This table gives calculated density of states near the Fermi level, outward shift of the neighbours and maximum shift of a host atom for 9 point defects in crystals that contain palladium. The calculations used PBE and were run in VASP.

| crystal | crystal structure | defect | DOS within 0.4 eV of the Fermi level (states/eV per atom) | mean outward shift of neighbours (Å) | max. shift of a host atom (Å) |
|---|---|---|---|---|---|
| PdPtSi2 | P2_1/m | Pd vacancy, cell of 31 atoms | 0.3 | -0.1 | 0.259 |
| PdSi | Pnma | Pd vacancy, cell of 31 atoms | 0.3 | -0.1 | 0.197 |
| Au3Pd | Cu3Au type | Au-on-Pd antisite, cell of 32 atoms | 0.4 | 0.0 | 0.021 |
| ZnAl4Pd | I222 | Pd-on-Zn antisite, −1.2% biaxial strain in the (100) plane, cell of 24 atoms | 0.4 | 0.0 | 0.110 |
| Li2AlPd | F-43m | Pd-on-Al antisite, cell of 32 atoms | 0.4 | 0.0 | 0.119 |
| SrPd2As2 | P4/nmm | Pd vacancy (5-fold site), cell of 29 atoms | 0.5 | 0.0 | 0.104 |
| PdSe2 | Pa-3 | Pd vacancy, cell of 23 atoms | 0.6 | 0.0 | 0.070 |
| MnFePd6 | Fm-3m | Pd-on-Mn antisite, cell of 32 atoms | 1.0 | 0.0 | 0.019 |
| CoPd | R-3m | Pd-on-Co antisite, cell of 32 atoms | 1.2 | 0.1 | 0.057 |

Crystals with a higher density of states near the Fermi level tend to have a larger outward shift of the neighbours as well.